All values in the table are calculated. They cover the Poisson's ratio, elastic constant C12, elastic constant C44 and maximum zone-centre phonon frequency without LO shift of 13 crystals of space group P4/mmm and come from MACE-MPA-0 runs in MACE.

```
crystal     Poisson's ratio  C12 (GPa)  C44 (GPa)  max. phonon at Γ, no LO shift (cm⁻¹)
Pt2SeO               0.4529     155.28       3.13                                 212.1
GaAu5P               0.4627      82.77       7.69                                 155.5
La2InCu              0.3181      30.16      26.48                                 105.6
LiInO                0.3097      13.92      28.69                                 362.4
Ta2NbRu3             0.3732     129.41      40.41                                 161.1
Al4CuPt              0.3297      38.23      40.94                                 334.8
RbLaRu2O6            0.3504     137.15      63.99                                 639.6
WTeO6                0.2278       7.38      65.55                                 797.5
Al2PtIr              0.3434     129.34      77.07                                 352.0
ScPb2SbO6            0.2652      97.73      77.96                                 735.0
Ba3Zr2TiO9           0.2551      90.24      85.24                                 743.9
ZrTaB2               0.2543     192.19      99.84                                 580.1
LuInN2               0.2173      65.21     113.26                                 465.8
```

On the whole, the elastic constant C44 is higher where the maximum zone-centre phonon frequency without LO shift is higher. Compare WTeO6 and LuInN2: 797.5 cm⁻¹ against 465.8 cm⁻¹ for the maximum zone-centre phonon frequency without LO shift, but 65.55 GPa against 113.26 GPa for the elastic constant C44, so the elastic constant C44 of WTeO6 is lower despite its higher maximum zone-centre phonon frequency without LO shift. The mean maximum zone-centre phonon frequency without LO shift is 581.8 cm⁻¹ for the 6 crystals that contain oxygen and 307.8 cm⁻¹ for the others. The maximum zone-centre phonon frequency without LO shift ranges from 105.6 cm⁻¹ for La2InCu to 797.5 cm⁻¹ for WTeO6.